Table of densities: crystals of two elements

This table collects 11 crystals of two elements. Their densities were calculated with VASP 6.6.1 at the vdW-DF2 level. Mean atomic masses are taken from the formulas and are not part of the calculated output.

```
crystal    structure  mean atomic mass (u)  density (g/cm³)
ScAl3     Cu3Au type                  31.5             2.95
SiC           P6_3mc                  20.0             3.07
MgO2            Pa-3                  18.8             3.13
NaI        rock salt                  74.9             3.51
TiO2        P4_2/mnm                  26.6             3.99
TiC          WC type                  29.9             4.37
BeTe     zinc blende                  68.3             4.71
BAs      zinc blende                  42.9             4.83
NiO        rock salt                  37.3             6.16
LaBi       rock salt                 173.9             7.20
NbIr          P4/mmm                 142.6            13.74
```

The highest density in this set belongs to NbIr (13.74 g/cm³). The lowest belongs to ScAl3 (2.95 g/cm³). Looking at density and mean atomic mass side by side, most crystals with a higher density also show a higher mean atomic mass. The trend does not hold for NiO and NaI. NiO has a higher density than NaI (6.16 g/cm³ and 3.51 g/cm³). Its mean atomic mass of 37.3 u is still lower than the 74.9 u of NaI. The density of NaI is lower than that of NiO even though its atoms are heavier. The reason is the volume per atom, which is 35.44 Å³ for NaI and 10.07 Å³ for NiO. MgO2 and ScAl3 form another exception. The density of MgO2 is 3.13 g/cm³ and that of ScAl3 is 2.95 g/cm³, so MgO2 has the higher density of the two. Its mean atomic mass, however, is lower: 18.8 u for MgO2 against 31.5 u for ScAl3. Although its atoms are heavier, ScAl3 is the less dense of the two because they take up more room, 17.71 Å³ per atom against 9.97 Å³ for MgO2.